Table of Young's modulus, minimum optical phonon frequency, formation energy and elastic constant C33 for crystals that contain antimony

This table contains 14 crystals that contain antimony. Their Young's modulus, minimum optical phonon frequency, formation energy and elastic constant C33 were not taken from experiment but calculated with PBE in Quantum ESPRESSO.

```
crystal     structure  Young's modulus (GPa)  min. optical phonon at Γ (cm⁻¹)  formation energy (eV/atom)  C33 (GPa)
B3SbAsP          P3m1                    259                              106                      0.0946        311
Ba2AlSbO6      P4/mmm                    232                              106                     -2.3324        188
AlB2SbP2         P3m1                    179                               97                     -0.0440        249
PbSbAsO6         P312                    120                               73                     -1.2690        112
Al3SbAsP         P3m1                     93                               56                     -0.3735        130
GaAlSb2         P-4m2                     73                               59                     -0.1664         75
Sr4Sb2O        I4/mmm                     68                              -44                     -1.5860         73
Al2GaInSb4      P-4m2                     66                               41                     -0.1467         69
AlGaInSb3        P3m1                     61                               34                     -0.1239         86
Ga4BiSb3        P-4m2                     58                               36                     -0.1126         59
BaIn2SbP       P6_3mc                     57                               27                     -0.5235         68
SiSb2O7        P6_3/m                     56                               43                     -1.4480        113
NaSbF4           R-3m                     55                             -119                     -2.3982         58
K5AuSb2          R-3m                     17                               35                     -0.4803         43
```

At the upper end of the range of Young's modulus lies B3SbAsP with 259 GPa. At the lower end lies K5AuSb2 with 17 GPa. For most crystals in the table, a higher elastic constant C33 is accompanied by a higher Young's modulus. One deviation is found for SiSb2O7 and Sr4Sb2O. The elastic constant C33 is 113 GPa for SiSb2O7 and 73 GPa for Sr4Sb2O, while the Young's modulus is 56 GPa and 68 GPa, so the Young's modulus of SiSb2O7 is lower despite its higher elastic constant C33. The average Young's modulus differs between the 3 crystals that contain arsenic (157 GPa) and the rest of the table (84 GPa).

A negative value in the frequency column is to be read as an imaginary frequency. It follows that the structure is not stable in this form. These calculations give no indication of whether every crystal listed can be made. Some of the crystals exist only on paper.